# Crystals of space group Pmmm that contain oxygen: lattice parameter a and density

Using CP2K 2026.2 with PBEsol, we calculated the lattice parameter a and density of 12 crystals of space group Pmmm that contain oxygen. Here are the numbers. The mean atomic mass needs no calculation of this kind, since the formula fixes it.

```
crystal    a (Å)  mean atomic mass (u)  density (g/cm³)
W3TeO12     3.80                 54.44            6.586
W3MoO12     3.79                 52.47            6.402
WMoO5       3.78                 51.40            6.522
CrW3O12     3.76                 49.72            6.306
W3SeO12     3.75                 51.40            6.578
CaCuSO      3.66                 37.92            3.866
GeSnO4      3.12                 42.56            6.243
HfTi2NbO8   3.04                 41.26            6.127
HfSi2SnO8   2.98                 40.11            6.551
Si2GeSnO8   2.91                 31.29            5.440
TaNb3O8     2.90                 48.97            6.952
SiGeO4      2.81                 27.45            5.148
```

For the lattice parameter a, the range runs from 2.81 Å for SiGeO4 up to 3.80 Å for W3TeO12. Broadly speaking, the crystals whose lattice parameter a is larger are also the ones whose mean atomic mass is higher. The trend does not hold for CaCuSO and TaNb3O8. The lattice parameter a is 3.66 Å for CaCuSO and 2.90 Å for TaNb3O8, while the mean atomic mass is 37.92 u for CaCuSO, which is lower than the 48.97 u of TaNb3O8. The lattice parameter a barely differs between Si2GeSnO8 (2.91 Å) and TaNb3O8 (2.90 Å), yet the mean atomic mass is 31.29 u for the first and 48.97 u for the second. The mean lattice parameter a is 3.78 Å for the group of 5 crystals that contain tungsten, against 3.06 Å outside that group.